**The density of states near the Fermi level and work function of films with (001) faces from calculation**

Below are the density of states near the Fermi level and work function of 8 films with (001) faces, all calculated with BLYP using SIESTA 5.4.2. The crystal structures used here had been relaxed beforehand with PBEsol.

| crystal | crystal structure | film | DOS within 0.2 eV of the Fermi level (states/eV per atom) | work function (eV) |
|---|---|---|---|---|
| MnSi(001) | P2_13 | 6.7 Å | 0.6 | 3.750 |
| W2Mo(001) | I4/mmm | 14.2 Å | 0.8 | 3.239 |
| BaPtAs(001) | P2_13 | 6.7 Å | 0.3 | 2.713 |
| Al4Ni3(001) | C2/m | 13.6 Å | 0.5 | 3.717 |
| MnTe2(001) | Pa-3 | 6.3 Å | 0.5 | 4.040 |
| TiSi(001) | Pnma | 5.0 Å | 1.2 | 3.698 |
| Li2Pt3B(001) | P4_332 | 5.1 Å | 0.3 | 3.925 |
| CoPd(001) | C2/m | 17.5 Å | 1.2 | 4.388 |

- The density of states near the Fermi level does not follow the work function in any clear way here.
- A pair with almost equal work function is MnSi(001) and TiSi(001), at 3.750 eV and 3.698 eV. Their density of states near the Fermi level differs clearly, at 0.6 states/eV per atom and 1.2 states/eV per atom.
- In this set, CoPd(001) has the largest work function and BaPtAs(001) the smallest work function, with values of 4.388 eV and 2.713 eV.